Table of mean nearest-neighbour distance and density for crystals that contain platinum

Using Quantum ESPRESSO with LDA, we computed the mean nearest-neighbour distance and density of 9 crystals that contain platinum. The results are listed in the table. The column with the mean atomic mass was added from the formulas and was not an output of the calculations.

| crystal | structure | mean nearest-neighbour distance (Å) | mean atomic mass (u) | density (g/cm³) |
|---|---|---|---|---|
| BaPt2 | cubic Laves | 2.93 | 175.83 | 14.5 |
| AuPt | P4/mmm | 2.79 | 196.03 | 20.9 |
| AuPt | P4/nmm | 2.76 | 196.03 | 20.9 |
| MnNiPdPt | Pmmm | 2.61 | 103.78 | 13.5 |
| MgPt | P2_13 | 2.60 | 109.69 | 11.9 |
| NiPt | R-3m | 2.58 | 126.89 | 16.6 |
| PtTeS | P3m1 | 2.52 | 118.25 | 10.0 |
| Sr2TiPtO6 | I4/m | 2.05 | 51.42 | 7.4 |
| NiPtF6 | R-3 | 1.93 | 45.97 | 6.9 |

Crystals with a larger mean nearest-neighbour distance tended to have a higher density as well. BaPt2 and AuPt (P4/nmm) went against this. With 2.93 Å, BaPt2 had a larger mean nearest-neighbour distance than AuPt (P4/nmm), which had 2.76 Å. Even so, the density of BaPt2, 14.5 g/cm³, was lower than that of AuPt (P4/nmm), 20.9 g/cm³.